This table covers 9 crystals of three elements. For each one it gives the maximum zone-centre phonon frequency without LO shift and minimum direct gap. We calculated these with PBEsol, using Quantum ESPRESSO 7.5.

```
crystal,structure,"max. phonon at Γ, no LO shift (cm⁻¹)",minimum direct gap (eV)
MgPbSe2,R-3m,217.27,0.82
Pb2TeSe,R3m,151.33,1.06
ScIn3N4,P-43m,608.61,1.12
Li5NCl2,R-3m,656.43,2.09
HfTi3O8,Immm,800.72,2.17
RbO3F,R3m,977.05,2.39
ZrTiO4,P-4m2,671.96,2.45
K2CdH4,I4/mmm,1127.79,2.65
Rb3TaO8,I-42m,901.81,3.40
```

Of all the crystals, Rb3TaO8 has the largest minimum direct gap (3.40 eV). MgPbSe2 has the smallest minimum direct gap (0.82 eV). Crystals with a larger minimum direct gap mostly have a higher maximum zone-centre phonon frequency without LO shift as well. This is a trend, not a strict rule. Pb2TeSe and MgPbSe2 go against this trend. The minimum direct gap of Pb2TeSe is larger (1.06 eV against 0.82 eV). But its maximum zone-centre phonon frequency without LO shift is lower (151.33 cm⁻¹ against 217.27 cm⁻¹). The 4 crystals that contain oxygen have a mean minimum direct gap of 2.60 eV. For the rest, the mean is 1.55 eV.